### The volume per atom and density of crystals of space group C2/m that contain silicon from calculation

For 11 crystals of space group C2/m that contain silicon, the volume per atom and density were computed with VASP using PBE. The values are collected in the table below. The column for mean atomic mass stands apart from the others, being derived from the formula rather than calculated.

| crystal | volume per atom (Å³) | density (g/cm³) | mean atomic mass (u) |
|---|---|---|---|
| WSi2 | 14.76 | 9.0 | 80 |
| Si3Sn4 | 25.81 | 5.1 | 80 |
| Zr4Si3 | 20.63 | 5.2 | 64 |
| Nb2Si2O | 14.32 | 6.0 | 52 |
| MoSi4 | 16.35 | 4.2 | 42 |
| Mg2Si3 | 19.33 | 2.3 | 27 |
| MgSi2N2 | 13.92 | 2.6 | 22 |
| LiSi2 | 18.57 | 1.9 | 21 |
| Li2Si3 | 14.43 | 2.3 | 20 |
| Si2B3 | 9.62 | 3.1 | 18 |
| SiB5 | 9.01 | 2.5 | 14 |

The table shows a general tendency for the volume per atom to rise with the mean atomic mass, even if individual crystals depart from it. Counter to this trend, the mean atomic mass of Nb2Si2O (52 u) is higher than that of LiSi2 (21 u), and yet the volume per atom of Nb2Si2O (14.32 Å³) is smaller than that of LiSi2 (18.57 Å³). The volume per atom ranges from 9.01 Å³ for SiB5 to 25.81 Å³ for Si3Sn4.